## Single layers: minimum direct gap and mean nearest-neighbour distance

This page collects calculated minimum direct gap and mean nearest-neighbour distance for 15 single layers. The calculations were carried out in SIESTA at the PBE level.

| crystal | minimum direct gap (eV) | mean nearest-neighbour distance (Å) |
|---|---|---|
| CdCl2 | 4.1 | 2.6853 |
| MgI2 | 4.1 | 2.9700 |
| CdSnO2 | 2.8 | 2.2407 |
| Hf2BrN2Cl | 2.4 | 2.3635 |
| PbF4 | 2.2 | 2.0940 |
| Zr2BrN2Cl | 2.0 | 2.3825 |
| BiSBr | 1.9 | 2.8722 |
| IrBr3 | 1.7 | 2.5225 |
| InSbTeSe2 | 1.1 | 2.8936 |
| Sb2Se3 | 1.0 | 2.8847 |
| BiSbSe3 | 1.0 | 2.8992 |
| BAs | 0.9 | 1.9741 |
| ZnSnPCl | 0.6 | 2.6163 |
| BSb | 0.4 | 2.1720 |
| Hf4P2Se3SCl2 | 0.4 | 2.5763 |

A mean minimum direct gap of 0.9 eV is found for the 4 crystals that contain selenium, compared with 2.1 eV for the rest. Between mean nearest-neighbour distance and minimum direct gap, no clear connection can be made out for these crystals.